Crystals that contain arsenic: calculated degree of spin polarisation near the Fermi level and mean nearest-neighbour distance

Using VASP with PBEsol, I calculated the degree of spin polarisation near the Fermi level and mean nearest-neighbour distance of 10 crystals that contain arsenic, as listed below.

<table>
<tr><th>crystal</th><th>degree of spin polarisation (%)</th><th>mean nearest-neighbour distance (Å)</th></tr>
<tr><td>CsFe2As2 (I4/mmm)</td><td>66.0</td><td>2.563</td></tr>
<tr><td>VAsF (Cmmm)</td><td>58.0</td><td>2.156</td></tr>
<tr><td>CaMnFeAs2 (I-4m2)</td><td>41.7</td><td>2.489</td></tr>
<tr><td>Fe2AsCl (R3m)</td><td>34.5</td><td>2.277</td></tr>
<tr><td>Cr2GaAs (P2_1)</td><td>22.3</td><td>2.379</td></tr>
<tr><td>MnAs (rock salt)</td><td>12.7</td><td>2.530</td></tr>
<tr><td>CrAs (Pnma)</td><td>10.6</td><td>2.405</td></tr>
<tr><td>Mg3V2As3 (R32)</td><td>9.2</td><td>2.613</td></tr>
<tr><td>Cr3FeAs4 (P2/m)</td><td>6.5</td><td>2.441</td></tr>
<tr><td>Ti4MoAs4C (P3m1)</td><td>3.1</td><td>2.467</td></tr>
</table>

The lowest degree of spin polarisation near the Fermi level belonged to Ti4MoAs4C (3.1 %) and the highest degree of spin polarisation near the Fermi level to CsFe2As2 (66.0 %). Across these crystals, knowing the degree of spin polarisation near the Fermi level told little about the mean nearest-neighbour distance.